What follows is a table of 18 point defects in crystals that contain oxygen together with their distance to the site's neighbours and change in volume per atom, each value calculated with MACE-MPA-0+D3(BJ) in MACE.

| crystal | crystal structure | defect | mean distance to neighbours (Å) | change in volume (%) |
|---|---|---|---|---|
| KLaO2 | R-3m | Cr-doped, cell of 28 atoms | 2.1715 | -4.9 |
| Cu3AgO2 | R-3m | Li-doped, cell of 24 atoms | 1.7900 | -2.1 |
| ZnAl4SnO8 | C2/m | 6.25% N | 1.9160 | -2.0 |
| NbCuO3 | R-3c | Ti-doped, cell of 40 atoms | 1.9979 | -1.3 |
| CaZrO3 | cubic perovskite | 12.5% Nb | 2.0065 | -1.2 |
| CaCdO2 | P4/mmm | Ga-doped, +3.6% biaxial strain in the (001) plane, cell of 32 atoms | 2.1413 | -0.7 |
| BaZrO3 | cubic perovskite | Hf-doped, cell of 35 atoms | 2.0918 | -0.5 |
| GaInO3 | R32 | Ge-doped, cell of 40 atoms | 1.9639 | 0.1 |
| ZrGePb2O6 | I4mm | 8.33% N | 2.0102 | 0.6 |
| LaY2AlO6 | R3 | 8.33% N | 2.2369 | 0.9 |
| MgO | rock salt | As-doped, cell of 54 atoms | 2.2033 | 1.7 |
| SrZrO3 | Pnma | 4.17% P | 2.3918 | 2.6 |
| GeSn3O8 | Pmmm | Bi-doped, cell of 24 atoms | 2.1897 | 3.4 |
| MgSiO3 | Cmcm | In-doped, cell of 60 atoms | 2.0931 | 3.4 |
| SrTiO3 | cubic perovskite | 12.5% Bi | 2.0783 | 3.7 |
| LiCuAg6O4 | I222 | Cl-doped, cell of 24 atoms | 2.5535 | 5.1 |
| Sr2TiO4 | I4/mmm | Se-doped, cell of 35 atoms | 2.3899 | 5.8 |
| AlPO4 | C222_1 | Pb-doped, cell of 24 atoms | 2.2809 | 12.8 |

The largest distance to the site's neighbours in this set belongs to Cl-doped LiCuAg6O4 (2.5535 Å), and the smallest distance to the site's neighbours belongs to Li-doped Cu3AgO2 (1.7900 Å). For most pairs of crystals in the table, the one whose distance to the site's neighbours is larger also has the larger change in volume per atom. Not every pair fits the tendency. The distance to the site's neighbours of Cr-doped KLaO2 (2.1715 Å) is larger than that of Ge-doped GaInO3 (1.9639 Å), but the change in volume per atom of Cr-doped KLaO2, -4.9 %, is smaller than the 0.1 % found for Ge-doped GaInO3. The comparison of LaY2AlO6 with 8.33% N with SrTiO3 with 12.5% Bi gives another exception. Although the distance to the site's neighbours of LaY2AlO6 with 8.33% N is larger at 2.2369 Å, against 2.0783 Å for SrTiO3 with 12.5% Bi, its change in volume per atom of 0.9 % is smaller than the 3.7 % found for SrTiO3 with 12.5% Bi. Averaged over the 3 crystals that contain strontium, the distance to the site's neighbours is 2.2867 Å. For the rest of the table the mean is 2.1098 Å. The comparison of Cr-doped KLaO2 with Bi-doped GeSn3O8 shows that nearly equal distance to the site's neighbours (2.1715 Å against 2.1897 Å) can come with a clearly different change in volume per atom (-4.9 % against 3.4 %).